Here we have 8 crystals of space group R3m that contain selenium, and for each one the table lists the band gap, maximum atomic spin moment and volume per atom, all calculated with PBE in GPAW.

```
crystal      band gap (eV)  max. spin moment of an atom (μB)  volume per atom (Å³)
Al3Fe3Se4O4           0.00                               2.9                 14.49
LiCrSeS               0.91                               2.8                 17.27
CrAgSeS               0.55                               2.8                 19.93
AlMo4Se8              0.18                               0.2                 20.87
MgCr4Se8              0.00                               2.7                 21.40
CrAgSe2               0.35                               2.8                 21.43
FeAuSe2               0.00                               3.1                 24.24
MnZnSe2               0.18                               4.2                 24.66
```

Knowing the volume per atom of one of these crystals wouldn't let us guess its band gap with any confidence.